Below are 11 point defects in crystals that contain titanium. Their change in volume per atom and distance to the site's neighbours come from calculations with CHGNet 0.3.0+D3(BJ), run in the chgnet package.

\begin{tabular}{lrrrr}
\hline
crystal & crystal structure & defect & change in volume (\%) & mean distance to neighbours (Å) \\
\hline
ZrTi2S6 & P-3m1 & Sc-doped, cell of 36 atoms & -0.8 & 2.53 \\
TiCoSb & half-Heusler & Te-doped, cell of 24 atoms & -0.3 & 2.45 \\
ZrTiPb2O6 & I4mm & 8.33\% F & 0.1 & 2.18 \\
TiSiC2 & P3m1 & Sb-doped, cell of 48 atoms & 1.8 & 2.09 \\
TiSnS4 & P-3m1 & 25\% As & -1.8 & 2.56 \\
HfTiO4 & C2/m & 25\% Bi & 5.5 & 2.24 \\
ZrHfTiGeO8 & Pm & 6.25\% N & 0.5 & 2.01 \\
TiSiO4 & F-43m & 25\% Al & 3.1 & 1.74 \\
MgHfTiO5 & Amm2 & In-doped, cell of 48 atoms & 0.2 & 2.16 \\
TiSnSeS3 & P3m1 & 8.33\% As & -1.8 & 2.67 \\
TiBr4 & C2/c & 4.17\% S & -0.2 & 2.06 \\
\hline
\end{tabular}

On the whole, a larger distance to the site's neighbours goes with a smaller change in volume per atom in this table. A few crystals may not follow this. HfTiO4 with 25% Bi and TiBr4 with 4.17% S go against this tendency. HfTiO4 with 25% Bi has the larger distance to the site's neighbours of the two (2.24 Å and 2.06 Å), but its change in volume per atom of 5.5 % is larger than that of TiBr4 with 4.17% S, which is −0.2 %. It helps to look at a subset. Among the crystals, 3 contain sulfur. Their mean change in volume per atom is −1.5 %, against 1.3 % for the remaining ones.